Minimum direct gap and electron affinity across films with (11-20) faces that contain sulfur

Here 9 films with (11-20) faces that contain sulfur appear with their minimum direct gap and electron affinity, each computed with HSE06@PBE using GPAW 26.7.0. The structures come from a prior relaxation with PBEsol.

```
crystal            crystal structure                    film  minimum direct gap (eV)  electron affinity (eV)
BaCa2S3(11-20)                 P-3m1                   8.3 Å                      3.4                   1.630
Y2SO2(11-20)                   P-3m1                   5.6 Å                      3.3                   1.731
Mg3Te2S(11-20)                  P3m1                   4.4 Å                      3.4                   2.830
CdPbSeS(11-20)                   R3m                   8.1 Å                      2.3                   3.400
CdS(11-20)                  wurtzite                   4.1 Å                      3.3                   3.522
Li2In2TeS3(11-20)                  –  8 Å, Te at the surface                      2.9                   3.593
Zn2Cd2SeS3(11-20)                  –  8 Å, Se at the surface                      3.1                   3.603
Pb2TeS(11-20)                   P3m1                   8.6 Å                      1.4                   3.713
CdHgS2(11-20)                    R3m                   8.3 Å                      2.0                   4.387
```

A larger electron affinity tends to go with a smaller minimum direct gap. Zn2Cd2SeS3(11-20) and CdPbSeS(11-20) go against this tendency: Zn2Cd2SeS3(11-20) has the larger electron affinity (3.603 eV against 3.400 eV), yet its minimum direct gap is larger (3.1 eV against 2.3 eV).